Band gap, effective electron mass and mean nearest-neighbour distance across crystals that contain sulfur

For 12 crystals that contain sulfur, we calculated the band gap, effective electron mass and mean nearest-neighbour distance with r2SCAN+rVV10 in VASP, and the results are gathered in the table below.

```
crystal,structure,band gap (eV),electron mass (mₑ),mean nearest-neighbour distance (Å)
Pb2SeS,P4mm,0.478,0.2,2.96
Sn8Se5S3,P1,0.857,0.2,2.67
Zr3HfS8,P-4m2,1.167,0.2,2.53
HgPbS2,P-4m2,0.694,0.3,2.64
Ge2SeS,P1,1.149,0.3,2.46
In2Ge2S5,P-3m1,0.525,0.3,2.61
GeSnS2,P2_1/c,1.260,0.3,2.48
GeSn2Se3S3,Cm,0.789,0.4,2.55
ZnPbS2,P3m1,0.953,0.4,2.45
Na2S3,Cmc2_1,1.491,0.5,2.40
Li2MnSnS4,Pc,1.796,0.8,2.40
TiPt2S6,P-31m,0.921,1.3,2.40
```

Crystals with a larger mean nearest-neighbour distance mostly have a smaller effective electron mass, although this is a tendency rather than a strict rule. An exception appears with HgPbS2 and Zr3HfS8. The effective electron mass of HgPbS2 is larger (0.3 mₑ, against 0.2 mₑ for Zr3HfS8), even though HgPbS2 has the larger mean nearest-neighbour distance (2.64 Å, against 2.53 Å).